## Crystals of space group P6_3/mmc: formation energy and band gap

Calculations with PBEsol in the unnamed code give the formation energy and band gap for the 7 crystals of space group P6_3/mmc in the table below.

| crystal | formation energy (eV/atom) | band gap (eV) |
|---|---|---|
| CaF2 | -3.762 | 6.02 |
| Li2CO3 | -1.811 | 3.94 |
| NaLiCO3 | -1.716 | 3.06 |
| ScAl3C3 | -0.384 | 0.00 |
| AlP | -0.323 | 0.00 |
| Ni3Sn | -0.223 | 0.00 |
| TaRu3 | -0.167 | 0.00 |

The formation energy is highest for TaRu3, at -0.167 eV/atom, and lowest for CaF2, at -3.762 eV/atom. Crystals with a larger band gap mostly have a lower formation energy.